The table below lists the lattice parameter a and band gap of 9 crystals of space group P4/mmm that contain selenium, all calculated with SCAN in VASP.

| crystal | a (Å) | band gap (eV) |
|---|---|---|
| GaInSe2 | 4.0094 | 0.0 |
| CaZrSeO2 | 4.1052 | 2.3 |
| NbSeF2 | 4.1089 | 0.0 |
| ZrPbSeO2 | 4.1508 | 1.2 |
| SrZrSeO2 | 4.1825 | 2.3 |
| BaZrSeO2 | 4.2976 | 2.1 |
| Ca2TeSe | 4.3704 | 2.2 |
| SnPbTeSe | 4.4455 | 0.0 |
| SnPb3Te3Se | 4.5040 | 0.0 |

SnPb3Te3Se has the largest lattice parameter a in the table, at 4.5040 Å, and GaInSe2 has the smallest lattice parameter a, at 4.0094 Å. The lattice parameter a does not follow the band gap in any clear way across these crystals.

A word of caution: whether each of these crystals can be made is not something these calculations show. Some exist only on paper.